Results for films that contain carbon: minimum direct gap, ionisation energy and electron affinity

For each of 12 films that contain carbon, the minimum direct gap, ionisation energy and electron affinity were calculated with HSE06 using VASP 6.6.1 and are given in the table below. Before these calculations, all structures had been relaxed with PBE.

| crystal | crystal structure | film | minimum direct gap (eV) | ionisation energy (eV) | electron affinity (eV) |
|---|---|---|---|---|---|
| Mg2Sn2TeSeC2(11-20) | – | 8 Å, Se at the surface | 0.45 | 4.8 | 4.55 |
| TiSiC2(11-20) | P3m1 | 4.8 Å | 0.82 | 4.4 | 3.95 |
| TiC(110) | zinc blende | 11.7 Å | 0.93 | 3.9 | 3.09 |
| BaCd2TeC(11-20) | P3m1 | 8.8 Å | 1.20 | 4.2 | 2.99 |
| Al2CO(010) | Ima2 | 7.8 Å | 1.50 | 4.8 | 3.30 |
| Al2TeC(11-20) | – | 7 Å, Te at the surface | 1.58 | 5.1 | 3.64 |
| Al2CS(11-20) | R3m | 10.4 Å | 1.75 | 5.3 | 3.54 |
| Cs2PdC2(11-20) | P-3m1 | 8.6 Å | 1.93 | 3.0 | 1.49 |
| Si2TeC2O7(010) | – | 8 Å, Te at the surface | 2.84 | 5.9 | 3.35 |
| SiC(10-10) | P6_3mc | 8.0 Å, H-capped | 3.77 | 5.7 | 1.89 |
| SnC(11-20) | wurtzite | 3.6 Å, H-capped | 4.92 | 6.0 | 1.41 |
| SiCO4(010) | – | 8 Å, O at the surface | 7.59 | 9.9 | 2.34 |

Of all entries, SiCO4(010) has the highest ionisation energy (9.9 eV). The lowest belongs to Cs2PdC2(11-20) (3.0 eV). Sorting by ionisation energy shows a tendency: a higher ionisation energy is usually paired with a larger minimum direct gap. Mg2Sn2TeSeC2(11-20) departs from the tendency relative to Cs2PdC2(11-20): a higher ionisation energy (4.8 eV against 3.0 eV) with a smaller minimum direct gap (0.45 eV against 1.93 eV). For the 3 crystals that contain oxygen, the mean ionisation energy is 6.9 eV, compared with 4.7 eV for the others.